Included here are 10 films with (010) faces, each with its density of states near the Fermi level and work function. The calculations were carried out in SIESTA 5.4.2 at the LDA level. Before these calculations, all geometries had been optimised using PBE.

| crystal | crystal structure | film | DOS within 0.2 eV of the Fermi level (states/eV per atom) | work function (eV) |
|---|---|---|---|---|
| TaWO4(010) | Cmmm | 14.2 Å | 0.5 | 5.297 |
| CoReP(010) | Pnma | 5.7 Å | 1.2 | 5.234 |
| Ni2AgAu(010) | C2/m | 5.5 Å | 1.5 | 4.704 |
| W5Mo(010) | Cmmm | 13.5 Å | 0.7 | 4.701 |
| CoWP(010) | Pnma | 3.8 Å | 1.0 | 4.688 |
| CuAuSn2(010) | Imm2 | 10.7 Å | 0.5 | 4.505 |
| TaWMo2(010) | Cmm2 | 11.4 Å | 0.7 | 4.500 |
| Fe2CoNi(010) | Cm | 7.5 Å | 1.0 | 4.185 |
| Ti2SiGe(010) | C2/m | 7.3 Å | 0.9 | 4.109 |
| LiZrNbCu(010) | Pmm2 | 6.5 Å | 1.0 | 3.701 |

Sorting by density of states near the Fermi level does not bring the values of work function into any recognisable order. The largest work function in the table belongs to TaWO4(010) (5.297 eV), and the smallest to LiZrNbCu(010) (3.701 eV).